Data for films that contain oxygen: ionisation energy, minimum direct gap and electron affinity

I used VASP with HSEsol to calculate the ionisation energy, minimum direct gap and electron affinity of 11 films that contain oxygen. The table collects the results. Before the calculations, the crystal structures had been relaxed with PBEsol.

```
crystal        crystal structure                     film  ionisation energy (eV)  minimum direct gap (eV)  electron affinity (eV)
HfTiO4(100)                   C2                    7.3 Å                   8.840                     4.69                    4.15
TiSiN2O(010)                  Cc                    5.8 Å                   6.101                     3.21                    2.89
Mg4Sb2O(001)              I4/mmm                   21.6 Å                   4.618                     0.86                    4.36
Cu2O(111)                  Pn-3m                    9.8 Å                   5.795                     1.92                    3.88
TiO2(10-11)               P6_222                    3.9 Å                   8.581                     4.24                    4.34
NaLi9O5(311)                   –  14 Å, Na at the surface                   3.501                     2.59                    1.03
GaCuO2(11-20)           P6_3/mmc                    7.4 Å                   5.720                     2.13                    3.60
Li9CuO5(311)                   –  14 Å, Cu at the surface                   4.138                     3.49                    1.02
Al2O3(0001)                 R-3c                    8.7 Å                   7.994                     6.52                    1.50
MgGeO3(0001)                 R-3                   18.3 Å                   7.150                     5.61                    1.62
TaInO4(001)                 P2/c                    5.2 Å                   8.121                     4.40                    3.73
```

I find that a higher ionisation energy usually goes with a larger minimum direct gap here. The tendency does not hold for Cu2O(111) and Li9CuO5(311). The ionisation energy of Cu2O(111) is higher (5.795 eV against 4.138 eV), but its minimum direct gap (1.92 eV) is smaller than that of Li9CuO5(311) (3.49 eV). Separating out the 3 crystals that contain titanium gives a mean ionisation energy of 7.841 eV for them and 5.880 eV for the rest. The ionisation energy ranges from 3.501 eV for NaLi9O5(311) to 8.840 eV for HfTiO4(100).